# Films with (11-20) faces: calculated minimum direct gap, electron affinity and ionisation energy

The minimum direct gap, electron affinity and ionisation energy shown below for 12 films with (11-20) faces were calculated with r2SCAN, with every run done in VASP. The atomic positions and cell shapes had already been relaxed with PBE, not with the method used for these calculations.

| crystal | crystal structure | film | minimum direct gap (eV) | electron affinity (eV) | ionisation energy (eV) |
|---|---|---|---|---|---|
| SnGeSiC(11-20) | P3m1 | 7.5 Å | 0.33 | 4.40 | 4.7 |
| In3SbAsN(11-20) | P3m1 | 8.3 Å | 0.43 | 4.53 | 4.9 |
| Al4InSb5(11-20) | R3m | 6.7 Å | 0.47 | 4.77 | 5.1 |
| Al4Bi2SbP(11-20) | P3m1 | 10.8 Å | 1.16 | 3.77 | 4.8 |
| GaInSb2(11-20) | P3m1 | 9.1 Å | 1.24 | 3.84 | 5.0 |
| SiGe5(11-20) | P3m1 | 8.1 Å, H-capped | 1.50 | 3.35 | 4.7 |
| Si2Ge3Sn(11-20) | P3m1 | 6.2 Å, H-capped | 1.71 | 3.23 | 4.9 |
| Si3Sn(11-20) | P3m1 | 10.1 Å, H-capped | 1.82 | 3.36 | 4.7 |
| LiO(11-20) | P6_3/mmc | 7.9 Å | 2.45 | 2.40 | 4.8 |
| Ca2Zn2SeS3(11-20) | P3m1 | 4.2 Å | 3.17 | 2.65 | 5.8 |
| Mg2SeS(11-20) | R3m | 6.2 Å | 3.32 | 2.90 | 6.2 |
| K2HCl(11-20) | R-3m | 6.4 Å | 3.46 | 0.60 | 4.0 |

At the two ends of the minimum direct gap range stand K2HCl(11-20), at the top with 3.46 eV, and SnGeSiC(11-20), at the bottom with 0.33 eV. Crystals with a larger minimum direct gap tend to have a smaller electron affinity, though not without exceptions. The rule does not hold for every pair. Although Al4InSb5(11-20) has the larger minimum direct gap (0.47 eV, compared with 0.33 eV for SnGeSiC(11-20)), its electron affinity of 4.77 eV is larger than the 4.40 eV of SnGeSiC(11-20).